Sheets that contain sulfur and their minimum direct gap, electron affinity, effective hole mass and ionisation energy

The table below holds 7 sheets that contain sulfur. Its columns give the minimum direct gap, electron affinity, effective hole mass and ionisation energy. The values come from calculations with PBEsol in SIESTA 5.4.2.

| crystal | minimum direct gap (eV) | electron affinity (eV) | hole mass (mₑ) | ionisation energy (eV) |
|---|---|---|---|---|
| ZrHf2S6 | 1.120 | 5.2 | 0.234 | 6.3 |
| Hf2SnS6 | 1.504 | 5.5 | 0.391 | 6.4 |
| ZrHfS4 | 1.008 | 5.3 | 0.237 | 6.3 |
| ZrPtS4 | 1.115 | 4.8 | 1.170 | 6.0 |
| Hf2TiS6 | 0.496 | 5.5 | 0.199 | 6.0 |
| PdS2 | 1.623 | 4.3 | 1.511 | 5.6 |
| Al2SeS | 2.633 | 4.0 | 2.741 | 6.0 |

Crystals with a larger minimum direct gap mostly have a larger effective hole mass as well. This is a tendency, not a strict rule. One exception is ZrHf2S6 against ZrHfS4. ZrHf2S6 has the larger minimum direct gap (1.120 eV against 1.008 eV). Yet its effective hole mass is smaller: 0.234 mₑ against 0.237 mₑ. Of all crystals in the table, Al2SeS has the largest minimum direct gap, at 2.633 eV. The smallest minimum direct gap belongs to Hf2TiS6, at 0.496 eV.